## Debye temperature, lattice parameter a and longitudinal speed of sound in crystals with the zinc-blende structure

Here we compare Debye temperature, lattice parameter a and longitudinal speed of sound for 8 crystals with the zinc-blende structure. The values come from calculations with PET-OMat-S, run in UPET. The formula fixes the mean atomic mass. It is not an output of the calculations.

```
crystal  mean atomic mass (u)  elastic Debye temperature (K)   a (Å)  longitudinal speed of sound (km/s)
BP                         21                         1020.9  4.5458                                10.9
GaN                        42                          614.3  4.5479                                 7.2
BAs                        43                          656.3  4.8180                                 7.5
GaP                        50                          422.7  5.5064                                 5.9
GaAs                       72                          316.2  5.7554                                 4.7
GaSb                       96                          253.7  6.2156                                 4.0
GaBi                      139                          169.0  6.4722                                 3.0
InSb                      118                          175.1  6.6340                                 3.3
```

BP has the highest Debye temperature in the table, at 1020.9 K. GaBi has the lowest Debye temperature, at 169.0 K. The order by longitudinal speed of sound is exactly the order by Debye temperature. No crystal is out of place. Here is a group series: GaN 614.3 K, GaP 422.7 K, GaAs 316.2 K, GaSb 253.7 K, GaBi 169.0 K. The Debye temperature decreases from each crystal to the next. Group the crystals by whether they contain gallium. There are 5 that do, with a mean Debye temperature of 355.2 K. The others have a mean of 617.4 K.